## Maximum atomic spin moment, formation energy, volume per atom and band gap on the k-point mesh for a set of crystals that contain cobalt

For 9 crystals that contain cobalt we calculated the maximum atomic spin moment, formation energy, volume per atom and band gap on the k-point mesh with PBE+U, using VASP 6.6.1, and collected the results in the table below. Zero stands for any gap under 0.1 eV.

```
crystal,max. spin moment of an atom (μB),formation energy (eV/atom),volume per atom (Å³),gap on the k-point mesh (eV)
CsCoBO3 (P2_12_12_1),2.7,-2.124,15.61,2.94
NaInCoF6 (P321),2.8,-2.720,13.63,2.90
Zr2CoAgF11 (P-1),2.8,-3.383,15.28,2.33
Co2NiAs2O8 (P2_1/c),2.7,-1.561,12.22,2.18
Cs2Zn2CoO4 (C2/c),2.6,-1.531,17.53,1.77
LiMn2CoO6 (C2/m),3.2,-1.801,10.39,1.69
Al3Co5O9F (Pm),2.7,-2.176,11.90,1.52
EuCo9P4 (I4/mcm),6.7,-0.401,12.02,0.00
Gd2Al3Co (P6_3/mmc),7.0,-0.442,19.20,0.00
```

The band gap on the k-point mesh and the formation energy mostly move in opposite directions: a larger band gap on the k-point mesh usually comes with a lower formation energy. Co2NiAs2O8 and Al3Co5O9F go against this tendency. Co2NiAs2O8 has the larger band gap on the k-point mesh of the two (2.18 eV against 1.52 eV), yet its formation energy (-1.561 eV/atom) is higher than that of Al3Co5O9F (-2.176 eV/atom).

The same happens for CsCoBO3 and Zr2CoAgF11. Although CsCoBO3 has a larger band gap on the k-point mesh (2.94 eV, against 2.33 eV for Zr2CoAgF11), its formation energy is higher, at -2.124 eV/atom compared with -3.383 eV/atom. Of the crystals listed, EuCo9P4 has the highest formation energy (-0.401 eV/atom) and Zr2CoAgF11 the lowest (-3.383 eV/atom).